# Crystals that contain arsenic: computed density and band gap

The table below lists density and band gap for 12 crystals that contain arsenic, all calculated with r2SCAN in VASP.

\begin{tabular}{lrr}
\hline
crystal & density (g/cm³) & band gap (eV) \\
\hline
Sr2Pd4BiAs2P (P4mm) & 7.88 & 0.000 \\
MgGeAs2 (P3m1) & 4.07 & 0.000 \\
AlIn4Sb2As3 (R3m) & 5.28 & 0.000 \\
WAs2 (I4/mcm) & 10.99 & 0.000 \\
SbAs (CsCl type) & 7.19 & 0.000 \\
In3SbAsP (P3m1) & 5.33 & 0.000 \\
TaMo3As4 (Cmc2\_1) & 9.55 & 0.000 \\
In4BiAsP2 (R3m) & 5.70 & 0.000 \\
CdGeAsP (I2\_12\_12\_1) & 5.07 & 0.649 \\
AlGa2As2P (Pm) & 4.38 & 1.652 \\
Al3As2P (P3m1) & 3.29 & 1.729 \\
Zn2AsHO5 (P-1) & 4.57 & 3.053 \\
\hline
\end{tabular}

The density is highest for WAs2, at 10.99 g/cm³, and lowest for Al3As2P, at 3.29 g/cm³. Sorting by band gap mostly sorts by density in reverse: crystals with a larger band gap generally show a lower density. The trend breaks for CdGeAsP and MgGeAs2. With 0.649 eV against 0.000 eV, the band gap of CdGeAsP is larger, while its density of 5.07 g/cm³ is higher than the 4.07 g/cm³ of MgGeAs2. Taking the 3 crystals that contain aluminium as one group, their mean density is 4.32 g/cm³, while the rest of the table averages 6.71 g/cm³.